# Results for point defects in crystals that contain selenium: distance to the site's neighbours and change in volume per atom

Calculated values of distance to the site's neighbours and change in volume per atom are reported here for 13 point defects in crystals that contain selenium. All calculations used rev-vdW-DF2 as implemented in VASP 6.6.1.

```
crystal,crystal structure,defect,mean distance to neighbours (Å),change in volume (%)
PbSe,rock salt,6.25% I,3.28,1.84
InSe,R3m,"Br-doped, cell of 28 atoms",2.86,1.75
W2Se3S,P3m1,"Sb-doped, cell of 24 atoms",2.78,1.43
TiSnSe2S2,P3m1,"Cl-doped, cell of 24 atoms",2.76,0.81
W3MoTe2Se6,P3m1,"Nb-doped, cell of 36 atoms",2.67,0.41
NbSeS,P-3m1,"W-doped, cell of 24 atoms",2.50,-0.54
ZrHfSe4,P-3m1,"Mo-doped, +1.5% biaxial strain in the (0001) plane, cell of 24 atoms",2.62,-0.87
Mo2Te3Se,P3m1,"Br-doped, cell of 24 atoms",2.66,-1.04
NbW3Se8,Pmm2,6.25% P,2.43,-1.08
ZrHf2Te2Se4,P3m1,"P-doped, cell of 36 atoms",2.56,-1.45
ZrHfTe2Se2,P-3m1,"Nb-doped, cell of 24 atoms",2.83,-1.85
Ga2TeSe,P-6m2,"As-doped, cell of 32 atoms",2.43,-2.26
PtSe2,CdI2 type,16.7% P,2.40,-3.71
```

PbSe with 6.25% I has the largest distance to the site's neighbours, at 3.28 Å. PtSe2 with 16.7% P has the smallest, at 2.40 Å. A larger distance to the site's neighbours mostly goes with a larger change in volume per atom in this table.

The tendency does not hold for Nb-doped ZrHfTe2Se2 compared with W-doped NbSeS. With distance to the site's neighbours values of 2.83 Å and 2.50 Å, their changes in volume per atom are -1.85 % and -0.54 %, so the change in volume per atom of Nb-doped ZrHfTe2Se2 is smaller. NbW3Se8 with 6.25% P and PtSe2 with 16.7% P have nearly the same distance to the site's neighbours (2.43 Å and 2.40 Å) but clearly different changes in volume per atom (-1.08 % and -3.71 %).